### Table of mean nearest-neighbour distance, c-axis Drude plasma energy and density for crystals of two elements

I computed the mean nearest-neighbour distance, c-axis Drude plasma energy and density of 7 crystals of two elements at the r2SCAN level with the unnamed plane-wave code, and the table below summarizes the values.

| crystal | mean nearest-neighbour distance (Å) | c-axis Drude plasma energy (eV) | density (g/cm³) |
|---|---|---|---|
| InAg5 (P-62m) | 2.93 | 8.606 | 10.09 |
| AgPd (R-3m) | 2.82 | 6.084 | 11.15 |
| CuPd (R-3m) | 2.63 | 6.101 | 10.56 |
| AuRh (P4/nmm) | 2.70 | 4.263 | 15.89 |
| AuPd (R-3m) | 2.83 | 5.739 | 15.55 |
| TaRh (P4/nmm) | 2.61 | 3.663 | 14.71 |
| InCu5 (P-62m) | 2.58 | 8.902 | 9.19 |

InCu5 has the highest c-axis Drude plasma energy in the table, at 8.902 eV, while the lowest c-axis Drude plasma energy, 3.663 eV, belongs to TaRh. In general, the density is lower where the c-axis Drude plasma energy is higher, though not in every case. The tendency does not hold for AuRh and TaRh. The c-axis Drude plasma energy of AuRh is higher (4.263 eV, against 3.663 eV for TaRh). Its density is higher (15.89 g/cm³, against 14.71 g/cm³). The c-axis Drude plasma energy falls steadily as one element is replaced by the next heavier member of its group (CuPd 6.101 eV, AgPd 6.084 eV, AuPd 5.739 eV).